## Mean nearest-neighbour distance, density and formation energy of crystals of two elements

Listed below are 9 crystals of two elements with their mean nearest-neighbour distance, density and formation energy, as obtained from SevenNet-l3i5 calculations in SevenNet. The mean atomic mass listed in the table follows from the formula of each crystal rather than from the computed results.

| crystal | structure | mean nearest-neighbour distance (Å) | density (g/cm³) | mean atomic mass (u) | formation energy (eV/atom) |
|---|---|---|---|---|---|
| CuIr | Cmmm | 2.62 | 15.29 | 128 | 0.187 |
| TaSi2 | P6_222 | 2.58 | 8.94 | 79 | −0.479 |
| Fe2Ni | Cmmm | 2.43 | 8.15 | 57 | −0.054 |
| Mo2As3 | C2/m | 2.54 | 7.82 | 83 | −0.302 |
| YCo3 | R-3m | 2.55 | 7.59 | 66 | −0.196 |
| CrSb | NiAs type | 2.74 | 7.04 | 87 | 0.048 |
| CoH3 | R-3c | 1.60 | 4.89 | 15 | 0.298 |
| CO2 | P6_222 | 1.40 | 2.91 | 15 | −0.603 |
| BeCl2 | P3_121 | 2.03 | 2.03 | 27 | −1.414 |

The mean nearest-neighbour distance and the mean atomic mass largely increase together: the higher the mean atomic mass, the larger the mean nearest-neighbour distance in most cases. An exception to this tendency is CuIr: its mean atomic mass is higher than that of CrSb (128 u against 87 u), yet its mean nearest-neighbour distance is smaller (2.62 Å against 2.74 Å). At the upper end of the range of mean nearest-neighbour distance lies CrSb with 2.74 Å. At the lower end lies CO2 with 1.40 Å.